This table collects calculated elastic constant C11, maximum zone-centre phonon frequency without LO shift and mean nearest-neighbour distance for 14 crystals that contain barium, obtained with MACE-MPA-0 as implemented in MACE.

```json
[
  {"crystal": "Ba2NdIn", "structure": "Heusler", "C11 (GPa)": 18.1, "max. phonon at Γ, no LO shift (cm⁻¹)": 69, "mean nearest-neighbour distance (Å)": 3.729},
  {"crystal": "BaPbP", "structure": "P-6m2", "C11 (GPa)": 57.1, "max. phonon at Γ, no LO shift (cm⁻¹)": 150, "mean nearest-neighbour distance (Å)": 3.101},
  {"crystal": "Ba2ZrHfAs4", "structure": "P4mm", "C11 (GPa)": 36.4, "max. phonon at Γ, no LO shift (cm⁻¹)": 262, "mean nearest-neighbour distance (Å)": 2.735},
  {"crystal": "BaLi9Co2", "structure": "P6/mmm", "C11 (GPa)": 43.6, "max. phonon at Γ, no LO shift (cm⁻¹)": 338, "mean nearest-neighbour distance (Å)": 2.659},
  {"crystal": "Ba2SrRuS6", "structure": "R-3", "C11 (GPa)": 76.2, "max. phonon at Γ, no LO shift (cm⁻¹)": 352, "mean nearest-neighbour distance (Å)": 2.597},
  {"crystal": "Ba3ZrNb2O9", "structure": "P4/mmm", "C11 (GPa)": 287.8, "max. phonon at Γ, no LO shift (cm⁻¹)": 603, "mean nearest-neighbour distance (Å)": 2.255},
  {"crystal": "Ba2La2CuO6", "structure": "I4/mmm", "C11 (GPa)": 178.9, "max. phonon at Γ, no LO shift (cm⁻¹)": 610, "mean nearest-neighbour distance (Å)": 2.249},
  {"crystal": "Ba2TaNbO6", "structure": "P4/mmm", "C11 (GPa)": 297.3, "max. phonon at Γ, no LO shift (cm⁻¹)": 503, "mean nearest-neighbour distance (Å)": 2.224},
  {"crystal": "Ba2HfRuO6", "structure": "Fm-3m", "C11 (GPa)": 290.3, "max. phonon at Γ, no LO shift (cm⁻¹)": 729, "mean nearest-neighbour distance (Å)": 2.220},
  {"crystal": "BaSrHfVO6", "structure": "F-43m", "C11 (GPa)": 162.8, "max. phonon at Γ, no LO shift (cm⁻¹)": 756, "mean nearest-neighbour distance (Å)": 2.169},
  {"crystal": "KBa2BrO6", "structure": "Fm-3m", "C11 (GPa)": 152.3, "max. phonon at Γ, no LO shift (cm⁻¹)": 630, "mean nearest-neighbour distance (Å)": 2.123},
  {"crystal": "Ba2LiBrO6", "structure": "Fm-3m", "C11 (GPa)": 118.7, "max. phonon at Γ, no LO shift (cm⁻¹)": 571, "mean nearest-neighbour distance (Å)": 2.088},
  {"crystal": "BaLi2O2", "structure": "I4_1/amd", "C11 (GPa)": 89.6, "max. phonon at Γ, no LO shift (cm⁻¹)": 734, "mean nearest-neighbour distance (Å)": 2.003},
  {"crystal": "Ba2ZrSi2O8", "structure": "P4bm", "C11 (GPa)": 180.8, "max. phonon at Γ, no LO shift (cm⁻¹)": 1016, "mean nearest-neighbour distance (Å)": 1.842}
]
```

The elastic constant C11 ranges from 18.1 GPa for Ba2NdIn to 297.3 GPa for Ba2TaNbO6. Where the elastic constant C11 is higher, the maximum zone-centre phonon frequency without LO shift is in most cases higher too. Compared with BaLi2O2, Ba2TaNbO6 has the higher elastic constant C11 (297.3 GPa against 89.6 GPa), but its maximum zone-centre phonon frequency without LO shift, 503 cm⁻¹, is lower than the 734 cm⁻¹ of BaLi2O2. Ba2La2CuO6 and Ba2ZrSi2O8 have nearly the same elastic constant C11 (178.9 GPa and 180.8 GPa) but clearly different values of maximum zone-centre phonon frequency without LO shift (610 cm⁻¹ and 1016 cm⁻¹).